Mean nearest-neighbour distance, band gap and formation energy of crystals that contain gallium

The following table reports the mean nearest-neighbour distance, band gap and formation energy of 13 crystals that contain gallium. All values were computed at the r2SCAN level with VASP.

```
crystal         structure  mean nearest-neighbour distance (Å)  band gap (eV)  formation energy (eV/atom)
GaIn3O6                R3                               2.0495            2.0                      -1.896
Sc3GaN4              R-3m                               2.2113            0.9                      -1.692
SrGa2Te4             Cccm                               2.7560            0.8                      -0.891
GaCd2CuS4           I-42m                               2.3647            1.0                      -0.733
LaGa5Pt            P4/mmm                               2.7414            0.0                      -0.610
SrGa2              P6/mmm                               2.8107            0.0                      -0.607
GaInSbP            Pmc2_1                               2.4902            0.6                      -0.300
Mn3GaCo4         I4_1/amd                               2.4457            0.0                      -0.197
Ga7InN8              Cmmm                               2.0812            0.6                      -0.143
Al2Ga3In4BSb10         C2                               2.6209            0.3                      -0.118
Ga8AgAu              C222                               2.6121            0.0                       0.022
LiGaPdH6            P-31c                               1.7795            0.0                       0.033
Ga5Sb4P            P4/mmm                               2.9436            0.0                       0.292
```

Crystals with a higher formation energy tend to have a smaller band gap. Not all crystals follow this pattern. The formation energy is higher for Ga7InN8 (-0.143 eV/atom) than for LaGa5Pt (-0.610 eV/atom), whereas the band gap of Ga7InN8 (0.6 eV) is larger than that of LaGa5Pt (0.0 eV). Another departure concerns Al2Ga3In4BSb10, whose formation energy of -0.118 eV/atom exceeds the -0.607 eV/atom of SrGa2, while its band gap of 0.3 eV is larger than the 0.0 eV obtained for SrGa2.